Below are 8 films that contain nickel. For each, surface energy and mean nearest-neighbour distance were computed with PBEsol in VASP.

| crystal | crystal structure | film | surface energy (J/m²) | mean nearest-neighbour distance (Å) |
|---|---|---|---|---|
| FeNi(001) | C2/m | 8.5 Å | 2.75 | 2.38 |
| VCoNiSi3(11-20) | R3m | 7.6 Å | 2.26 | 2.27 |
| Al2NiCu(100) | Imm2 | 4.1 Å | 1.77 | 2.42 |
| Ni2Pt2SiGe(11-20) | P3m1 | 3.9 Å | 1.77 | 2.32 |
| NiCu2Sn(100) | Pmn2_1 | 6.4 Å | 1.27 | 2.57 |
| NiAs2(001) | C2/c | 5.2 Å | 1.18 | 2.34 |
| LaNiBi(110) | half-Heusler | 11.7 Å | 1.04 | 2.70 |
| NiAs(11-20) | NiAs type | 3.6 Å | 0.81 | 2.30 |

Here the surface energy of a crystal does not help to predict its mean nearest-neighbour distance. The mean nearest-neighbour distance of LaNiBi(110) is the largest here, at 2.70 Å. That of VCoNiSi3(11-20) is the smallest, at 2.27 Å.